# Crystals of space group P-6m2 and their calculated Fermi velocities

For 10 crystals of space group P-6m2, I calculated the Fermi velocities with PBE, using FLEUR. The values are collected below. These values refer to structures relaxed beforehand with LDA. Note that the mean atomic mass column comes from the chemical formula, not from the calculations.

| crystal | mean atomic mass (u) | mean Fermi velocity (×10⁵ m/s) |
|---|---|---|
| VBC | 24.6 | 4.50 |
| ZrTiN2 | 41.8 | 5.38 |
| MnFe3 | 55.6 | 3.30 |
| TaNbC2 | 74.5 | 6.40 |
| Pd3Sn | 109.5 | 4.04 |
| Ag3Bi | 133.1 | 8.89 |
| SnPbSb2 | 142.4 | 6.75 |
| AgAu2Sn | 155.1 | 7.85 |
| Au3Sn | 177.4 | 11.40 |
| SnPbBi2 | 186.0 | 7.13 |

On the whole, the mean atomic mass follows the Fermi velocity: where the Fermi velocity is higher, the mean atomic mass is usually higher too. Compare VBC with MnFe3. The Fermi velocity is 4.50 ×10⁵ m/s for VBC and 3.30 ×10⁵ m/s for MnFe3, so it is higher for VBC, yet the mean atomic mass of VBC, 24.6 u, is lower than the 55.6 u of MnFe3. ZrTiN2 and Pd3Sn form a further exception: ZrTiN2 has the higher Fermi velocity (5.38 ×10⁵ m/s against 4.04 ×10⁵ m/s), yet its mean atomic mass of 41.8 u is lower than the 109.5 u of Pd3Sn. MnFe3 shows the lowest Fermi velocity (3.30 ×10⁵ m/s), and Au3Sn the highest (11.40 ×10⁵ m/s).